Each row of the table is one of 11 crystals of space group R3m that contain arsenic, and the columns give the transverse speed of sound and mean nearest-neighbour distance. These values were obtained by calculation with MACE-MPA-0+D3(BJ) in MACE.

```
crystal      transverse speed of sound (km/s)  mean nearest-neighbour distance (Å)
Al2AsP                                   3.50                               2.3811
Al4SbAsP2                                3.19                               2.4021
Ga2AsP                                   2.93                               2.3825
Al3GaSbAs3                               2.70                               2.4817
AlGa3SbAs3                               2.47                               2.4842
BeSnAs2                                  2.43                               2.3729
In2AsP                                   2.15                               2.5798
AlGaIn3As5                               2.11                               2.5294
Ga2In2Sb3As                              1.96                               2.6588
In5Sb2AsP2                               1.85                               2.6307
SbAsTe2Se                                1.58                               2.8844
```

For transverse speed of sound, the table runs from 1.58 km/s for SbAsTe2Se up to 3.50 km/s for Al2AsP. In this table, transverse speed of sound and mean nearest-neighbour distance tend to pull against each other, with a higher transverse speed of sound in most cases pairing with a smaller mean nearest-neighbour distance. Al4SbAsP2 and BeSnAs2 run against this tendency. Al4SbAsP2 has the higher transverse speed of sound of the two (3.19 km/s and 2.43 km/s), while its mean nearest-neighbour distance is larger (2.4021 Å and 2.3729 Å). Group the crystals by whether they contain indium. The 4 that do have a mean transverse speed of sound of 2.02 km/s, the others one of 2.69 km/s. In Al2AsP 3.50 km/s, Ga2AsP 2.93 km/s, In2AsP 2.15 km/s, a single element is replaced by the next one down its group each time, and the transverse speed of sound goes down with each replacement.